## Computed maximum atomic spin moment, density of states near the Fermi level, change in volume per atom and substitution energy of selected point defects in crystals that contain cobalt

We calculated the maximum atomic spin moment, density of states near the Fermi level, change in volume per atom and substitution energy of 6 point defects in crystals that contain cobalt with PBEsol, using Quantum ESPRESSO. The table shows the results.

| crystal | crystal structure | defect | max. spin moment of an atom (μB) | DOS within 0.4 eV of the Fermi level (states/eV per atom) | change in volume (%) | substitution energy (eV) |
|---|---|---|---|---|---|---|
| BeCo | CsCl type | Cu-doped, cell of 32 atoms | 0.47 | 0.984 | 2.156 | 1.9 |
| MnBe2Co | Heusler | Ru-doped, cell of 32 atoms | 2.54 | 0.468 | 1.958 | 0.4 |
| ZrCo2 | cubic Laves | Ir-doped, cell of 24 atoms | 0.01 | 1.226 | 1.593 | -0.8 |
| CoSi2 | fluorite | Mn-doped, cell of 24 atoms | 1.01 | 0.420 | 1.067 | 1.4 |
| MnCo2Si | Heusler | Ge-doped, cell of 32 atoms | 2.85 | 0.382 | 0.625 | 0.8 |
| Co2Cu | P-3m1 | Ni-doped, cell of 27 atoms | 1.68 | 0.838 | 0.110 | 0.0 |

The largest maximum atomic spin moment belongs to Ge-doped MnCo2Si, at 2.85 μB, while Ir-doped ZrCo2 has the smallest, at 0.01 μB. Crystals with a higher density of states near the Fermi level mostly have a smaller maximum atomic spin moment. Ru-doped MnBe2Co and Mn-doped CoSi2 break the pattern. The density of states near the Fermi level is 0.468 states/eV per atom for Ru-doped MnBe2Co and 0.420 states/eV per atom for Mn-doped CoSi2, yet the maximum atomic spin moment of Ru-doped MnBe2Co, 2.54 μB, is larger than the 1.01 μB of Mn-doped CoSi2.

Only neutral defects are considered, and each energy assumes that atoms are exchanged with the pure elements.